# Band gap, mean nearest-neighbour distance and density of crystals that contain zinc

Using PBEsol+D3 in SIESTA 5.4.2, we calculated the band gap, mean nearest-neighbour distance and density of 8 crystals that contain zinc, and the results are listed below. The column for mean atomic mass is taken from the formula of each crystal, not from the calculations.

| crystal | structure | band gap (eV) | mean nearest-neighbour distance (Å) | mean atomic mass (u) | density (g/cm³) |
|---|---|---|---|---|---|
| Zn3CdO4 | Cm | 0.41 | 1.99 | 46.6 | 6.10 |
| Mg2ZnCdO4 | Pm | 1.43 | 1.99 | 36.3 | 4.73 |
| ZnHgTeSe | Pmm2 | 0.00 | 2.57 | 118.1 | 6.93 |
| Mg2Zn3O5 | R3m | 1.47 | 1.97 | 32.5 | 4.58 |
| ZnCdSn2O6 | R3 | 0.75 | 2.07 | 51.1 | 7.07 |
| Ca2ZnN2 | I4/mmm | 0.55 | 2.05 | 34.7 | 3.78 |
| ZnO2 | Pa-3 | 2.30 | 1.69 | 32.5 | 5.66 |
| MgZn3O4 | P3m1 | 1.32 | 1.96 | 35.6 | 5.05 |

There is a general tendency for the density to be higher in crystals whose mean atomic mass is higher. Exceptions exist. For Mg2ZnCdO4, the mean atomic mass is 36.3 u and the density 4.73 g/cm³, for ZnO2 they are 32.5 u and 5.66 g/cm³, so the mean atomic mass of Mg2ZnCdO4 is higher while its density is lower. Comparing Mg2ZnCdO4 and ZnO2, Mg2ZnCdO4 has heavier atoms but still ends up less dense. The roomier packing of Mg2ZnCdO4 (12.7 Å³ per atom, versus 9.5 Å³) is what does it, since density is mean atomic mass divided by volume per atom.